# Crystals of space group Pmmn: bulk modulus, longitudinal speed of sound and minimum optical phonon frequency

Below you will find 16 crystals of space group Pmmn, each with its bulk modulus, longitudinal speed of sound and minimum optical phonon frequency. These numbers were calculated, not measured: the method is MACE-MPA-0, and the program is MACE.

| crystal | bulk modulus (GPa) | longitudinal speed of sound (km/s) | min. optical phonon at Γ (cm⁻¹) |
|---|---|---|---|
| ZrNbC2 | 296.8 | 8.71 | 136 |
| ScBO3 | 129.3 | 7.32 | 129 |
| HfNbN2 | 310.1 | 6.93 | 125 |
| VCu3 | 129.1 | 4.99 | 111 |
| Ni3Si2Ge | 163.2 | 5.94 | 105 |
| HfNb3C4 | 314.4 | 7.46 | 91 |
| MgCdO2 | 132.5 | 6.00 | 88 |
| FePd3 | 165.0 | 4.69 | 87 |
| Zr2HfN3 | 259.9 | 6.82 | 85 |
| HfVN2 | 231.9 | 6.07 | 84 |
| Cu3Sn | 108.2 | 4.18 | 83 |
| Ru3Sb | 233.6 | 5.25 | 35 |
| InAu2Sb | 74.8 | 2.93 | 27 |
| Cs3CuGe4 | 17.7 | 2.59 | 19 |
| Cs3AgGe4 | 16.1 | 2.48 | 18 |
| HfNb3Ge4 | 158.8 | 5.00 | -54 |

Crystals with a higher bulk modulus mostly have a higher longitudinal speed of sound as well. The trend is not followed by Ru3Sb and ScBO3. The bulk modulus of Ru3Sb is higher (233.6 GPa, against 129.3 GPa for ScBO3), while the longitudinal speed of sound of Ru3Sb, at 5.25 km/s, is lower than the 7.32 km/s of ScBO3. Averaged over the 4 crystals that contain niobium, the longitudinal speed of sound is 7.03 km/s. Over all the others, it is 4.94 km/s. A quick word on reading this table: a negative phonon frequency here stands for an imaginary frequency. It tells us that the structure is not stable in this form.